Degree of spin polarisation near the Fermi level and maximum atomic spin moment for crystals of space group I4_1/amd

The data set covers 7 crystals of space group I4_1/amd. Their degree of spin polarisation near the Fermi level and maximum atomic spin moment are computed values, from r2SCAN calculations run in VASP. The crystal structures had been relaxed beforehand with PBEsol, not with the method used for these calculations.

```
crystal,degree of spin polarisation (%),max. spin moment of an atom (μB)
LiFeO2,5.2,4.1
FePt,59.8,3.2
LiFeS2,25.7,3.0
FeNi,68.0,2.9
FeCo,72.8,2.8
FeB,46.8,1.7
VO2,100.0,1.1
```

The values of degree of spin polarisation near the Fermi level span from 5.2 % (LiFeO2) up to 100.0 % (VO2). Crystals with a larger maximum atomic spin moment generally have a lower degree of spin polarisation near the Fermi level, although the pattern is not without exceptions. FeNi and FeB go against this tendency. The maximum atomic spin moment of FeNi is larger (2.9 μB compared with 1.7 μB), but its degree of spin polarisation near the Fermi level, at 68.0 %, is higher than the 46.8 % of FeB.